Volume per atom, net spin moment per atom and formation energy across a set of crystals that contain europium

Calculated with PBE+U in VASP, the volume per atom, net spin moment per atom and formation energy of 12 crystals that contain europium are collected in the table below. Mean atomic masses in the table follow directly from the formulas and are not results of the calculations.

\begin{tabular}{lrrrrr}
\hline
crystal & structure & volume per atom (Å³) & net moment per atom (μB) & mean atomic mass (u) & formation energy (eV/atom) \\
\hline
Ca9EuMg5As10 & Cm & 25.4 & 0.3 & 55 & -1.071 \\
Sr3Eu2Mg2P6 & Pbam & 26.2 & 1.0 & 62 & -0.900 \\
SrEu2Co6P6 & Immm & 16.4 & 1.1 & 62 & -0.863 \\
Eu3TiO5 & I4/mcm & 15.4 & 2.3 & 65 & -3.293 \\
Eu2Fe4AsP3 & Amm2 & 16.5 & 1.4 & 70 & -0.787 \\
Sr2EuAl2As4 & C2/c & 27.3 & 0.8 & 76 & -0.969 \\
EuZnGa3 & Pm-3m & 20.7 & 0.5 & 85 & -0.291 \\
Eu3Al2As4 & C2/c & 26.8 & 2.3 & 90 & -0.963 \\
Eu2Ga9Ir3 & Cmcm & 17.8 & 0.0 & 108 & -0.556 \\
EuPd2Ge & Pnma & 20.1 & 0.0 & 109 & -0.720 \\
EuGa2Te4 & Cccm & 33.9 & 0.0 & 115 & -0.973 \\
Eu4CoSn12 & Im-3m & 27.0 & 1.7 & 123 & -0.377 \\
\hline
\end{tabular}

On average, the net spin moment per atom is 0.2 μB for the 3 crystals that contain gallium and 1.2 μB for the rest. For these crystals, knowing the net spin moment per atom says little about the mean atomic mass.